The table below lists the electron affinity and minimum direct gap of 14 films with (010) faces, calculated with PBEsol in Quantum ESPRESSO.

```
crystal          crystal structure                    film  electron affinity (eV)  minimum direct gap (eV)
SnSiO4(010)                 P2_1/c                   4.6 Å                   5.904                    2.231
InTe(010)                     C2/m                   8.9 Å                   4.468                    0.667
AlGaS3(010)                     Cm                   3.6 Å                   4.200                    1.384
AlGa3SbAs3(010)                 Cm                   8.2 Å                   4.103                    1.258
BaSeS(010)                      Cc                   4.8 Å                   3.607                    1.724
Zn2SeS(010)                     Cm                   7.8 Å                   3.594                    2.355
AlBN2(010)                  Pmc2_1                  15.0 Å                   3.300                    2.099
CaC2(010)                     C2/c                   6.1 Å                   3.232                    1.657
NaAgH2F4(010)                 C2/m                   7.0 Å                   3.121                    2.804
Sr3As4(010)                   Fdd2                  13.3 Å                   2.777                    0.701
Rb2CaHfSe4(010)               C2/m                   4.0 Å                   2.573                    2.490
Li4TaAlO6(010)                Amm2                  15.5 Å                   1.908                    3.501
CaH2(010)                     Pnma                   3.5 Å                   1.868                    3.375
Sr2Cl3F(010)                     –  13 Å, F at the surface                   1.457                    5.007
```

The electron affinity tends to be smaller where the minimum direct gap is larger, although the trend is not strict. Not all crystals follow this pattern. The minimum direct gap is larger for SnSiO4(010) (2.231 eV) than for Sr3As4(010) (0.701 eV), whereas the electron affinity of SnSiO4(010) (5.904 eV) is larger than that of Sr3As4(010) (2.777 eV). The largest electron affinity in the table is that of SnSiO4(010), at 5.904 eV, whereas Sr2Cl3F(010), at 1.457 eV, has the smallest.